Results for crystals that contain barium: mean nearest-neighbour distance and density

Calculations with PBEsol in VASP 6.6.1 were carried out for 10 crystals that contain barium. The table gives the resulting mean nearest-neighbour distance and density. The mean atomic mass requires no calculation of the crystal, as it is fixed by the chemical formula.

| crystal | structure | mean nearest-neighbour distance (Å) | density (g/cm³) | mean atomic mass (u) |
|---|---|---|---|---|
| BaZrPt4 | F-43m | 2.86 | 14.815 | 168 |
| BaPd2AsP | P4/mmm | 2.66 | 7.285 | 91 |
| BaSrFeBiO6 | F-43m | 2.11 | 7.096 | 59 |
| Ba2CoNiSe4 | P4mm | 2.58 | 6.294 | 89 |
| BaSrNi2O4 | Amm2 | 2.05 | 5.805 | 51 |
| Ba2Co2S2OF2 | I4/mmm | 2.38 | 5.596 | 57 |
| BaCaZrNbO6 | Cm | 2.14 | 5.544 | 46 |
| Ba2CaReS6 | I4/m | 2.54 | 4.804 | 69 |
| BaSrZr2S6 | P-6m2 | 2.70 | 4.157 | 60 |
| BaAl2Si2O8 | P-3 | 1.73 | 3.265 | 29 |

- A higher mean atomic mass mostly goes together with a higher density in this table.
- The tendency does not hold for Ba2CaReS6 and BaSrNi2O4: with 69 u the mean atomic mass of Ba2CaReS6 is higher than the 51 u of BaSrNi2O4, while the density of Ba2CaReS6, 4.804 g/cm³, is lower than that of BaSrNi2O4, 5.805 g/cm³.
- That Ba2CaReS6 is less dense than BaSrNi2O4 while having heavier atoms is explained by the space these atoms take up. The volume per atom is 24.0 Å³, compared with 14.5 Å³ for BaSrNi2O4.
- Another exception is found for BaSrZr2S6 and Ba2Co2S2OF2. Although BaSrZr2S6 has the higher mean atomic mass, at 60 u against 57 u, its density of 4.157 g/cm³ is lower than the 5.596 g/cm³ obtained for Ba2Co2S2OF2.
- The lower density of BaSrZr2S6 compared with Ba2Co2S2OF2, despite its heavier atoms, follows from its volume per atom of 24.0 Å³, which exceeds the 16.8 Å³ of Ba2Co2S2OF2.
- The highest density in the table belongs to BaZrPt4 (14.815 g/cm³), the lowest to BaAl2Si2O8 (3.265 g/cm³).